# Values of transverse speed of sound, elastic constant C12, Poisson's ratio and elastic constant C44 for a set of crystals of space group Fm-3m

We look at 11 crystals of space group Fm-3m in this table. The columns hold the transverse speed of sound, elastic constant C12, Poisson's ratio and elastic constant C44. Every value was calculated with the unnamed plane-wave code using PBEsol.

| crystal | transverse speed of sound (km/s) | C12 (GPa) | Poisson's ratio | C44 (GPa) |
|---|---|---|---|---|
| Rb2SeBr6 | 1.31 | 10.3 | 0.277 | 9.1 |
| Ca6AuSiN2 | 3.27 | 32.9 | 0.227 | 39.9 |
| YCd3 | 1.82 | 59.9 | 0.329 | 41.5 |
| SrCaNb2O6 | 3.82 | 92.8 | 0.321 | 49.0 |
| Y6Al2N | 3.13 | 40.4 | 0.220 | 50.8 |
| Ca2GaOsO6 | 3.58 | 112.0 | 0.302 | 71.1 |
| Cu7Rh | 2.44 | 162.6 | 0.355 | 92.3 |
| Ba2AlOsO6 | 3.50 | 126.0 | 0.262 | 121.9 |
| Ni7Cu | 3.23 | 183.9 | 0.307 | 142.9 |
| Ni7Ru | 3.31 | 192.3 | 0.302 | 149.2 |
| TiRh7 | 3.75 | 199.9 | 0.253 | 206.2 |

Start with the extremes. Cu7Rh has the highest Poisson's ratio in the table, at 0.355. Y6Al2N has the lowest, at 0.220. Now compare elastic constant C12 and Poisson's ratio. In this table there is no clear relation between them.